Outward shift of the neighbours and gap between filled and empty levels of point defects in crystals that contain mercury

All outward shift of the neighbours and gap between filled and empty levels values in the following table come from r2SCAN calculations in VASP. The table covers 10 point defects in crystals that contain mercury.

```
crystal,crystal structure,defect,mean outward shift of neighbours (Å),gap between filled and empty levels (eV)
Cd4HgTe3Se2,Imm2,"Se vacancy (site 2 of 2), cell of 29 atoms",0.0,1.0
MgCdHgSe3,P3m1,"Hg-on-Mg antisite, cell of 24 atoms",0.1,0.5
Zn5HgTe6,P3m1,"Zn-on-Te antisite (site 3 of 6), cell of 36 atoms",-0.1,0.0
Hg3Te2S,P3m1,"Hg vacancy (next to 4 Te), cell of 23 atoms",-0.3,0.0
CdHgS2,P-4m2,"Hg vacancy, cell of 31 atoms",-0.2,0.0
Cd2HgS3,P3m1,"Hg-on-Cd antisite (site 2 of 2), cell of 24 atoms",0.0,0.6
Hg2TeS,P6_3mc,"S vacancy, cell of 31 atoms",-0.1,0.0
Mg4ZnHgSe2S4,Cm,"Mg vacancy (site 3 of 4), cell of 23 atoms",0.3,1.4
MgHgTe2,R3m,"Te-on-Hg antisite, cell of 28 atoms",0.2,1.0
CdHg3Te4,R3m,"Hg vacancy (site 1 of 3), cell of 31 atoms",-0.2,0.0
```

I see a tendency for outward shift of the neighbours and gap between filled and empty levels to go up together, with some exceptions. There are exceptions, such as the Hg-on-Mg antisite in MgCdHgSe3 and the Se vacancy in Cd4HgTe3Se2: the Hg-on-Mg antisite in MgCdHgSe3 has the larger outward shift of the neighbours (0.1 Å against 0.0 Å), yet its gap between filled and empty levels is smaller (0.5 eV against 1.0 eV). The outward shift of the neighbours ranges from -0.3 Å for the Hg vacancy in Hg3Te2S up to 0.3 Å for the Mg vacancy in Mg4ZnHgSe2S4.